Computed values of mean nearest-neighbour distance and surface energy for films with (10-10) faces

In the table I have put together the mean nearest-neighbour distance and surface energy of 10 films with (10-10) faces. I calculated every value myself in LAMMPS 22 Jul 2025 at the EAM level.

| crystal | crystal structure | film | mean nearest-neighbour distance (Å) | surface energy (J/m²) |
|---|---|---|---|---|
| FeNi(10-10) | R-3m | 4.3 Å | 2.41 | 1.786 |
| Al2Cu(10-10) | CdI2 type | 12.3 Å | 2.54 | 1.243 |
| Cu5W(10-10) | P6_322 | 11.7 Å | 2.49 | 2.046 |
| Ru(10-10) | hcp | 11.7 Å | 2.65 | 2.932 |
| Al(10-10) | hcp | 9.9 Å | 2.73 | 0.689 |
| CoAg(10-10) | R-3m | 4.6 Å | 2.52 | 1.296 |
| TaCu(10-10) | R-3m | 4.0 Å | 2.59 | 2.114 |
| Cu(10-10) | hcp | 6.6 Å | 2.52 | 1.253 |
| Ti(10-10) | hcp | 5.1 Å | 2.87 | 1.357 |
| ZrTi2(10-10) | P6/mmm | 12.1 Å | 2.82 | 1.424 |

Comparing the surface energy with the mean nearest-neighbour distance, I did not see a consistent pattern in these crystals. At the top of the range for mean nearest-neighbour distance is Ti(10-10) with 2.87 Å, and at the bottom is FeNi(10-10) with 2.41 Å.